**Values of gap between filled and empty levels and defect formation energy in point defects in crystals that contain carbon**

Here are 11 point defects in crystals that contain carbon with their gap between filled and empty levels and defect formation energy. The values were calculated with PBE, using VASP.

```
crystal,crystal structure,defect,gap between filled and empty levels (eV),defect formation energy (eV)
Si3Ge3SnC,R3m,"Ge vacancy, cell of 31 atoms",0.00,0.883
Si4Ge3C,Pm,"C vacancy (site 1 of 2), cell of 31 atoms",0.00,-0.053
SiC,P6_3mc,"Si vacancy (site 1 of 2), −1.5% biaxial strain in the (0001) plane, cell of 31 atoms",0.00,6.868
In2TeC,R3m,"In vacancy (3-fold site), cell of 27 atoms",0.00,3.184
Al4C3,R-3m,"Cu interstitial, cell of 29 atoms",0.00,3.139
Sc2SeC,R3m,"C vacancy, cell of 27 atoms",0.13,0.523
LiC,Immm,"Li-on-C antisite, cell of 32 atoms",0.31,4.043
TiSiC2,P6_3mc,"C interstitial, cell of 33 atoms",0.33,1.520
CoCO3,R-3c,"O vacancy, cell of 39 atoms",0.35,4.405
LiBC,P6_3/mmc,"O interstitial, cell of 55 atoms",0.80,-0.175
MgCO3,R-3c,"Li interstitial, cell of 41 atoms",1.26,1.431
```

I could not find any clear connection between the defect formation energy and the gap between filled and empty levels in these crystals.

The defects are neutral, and their energies refer to atoms exchanged with the pure elements.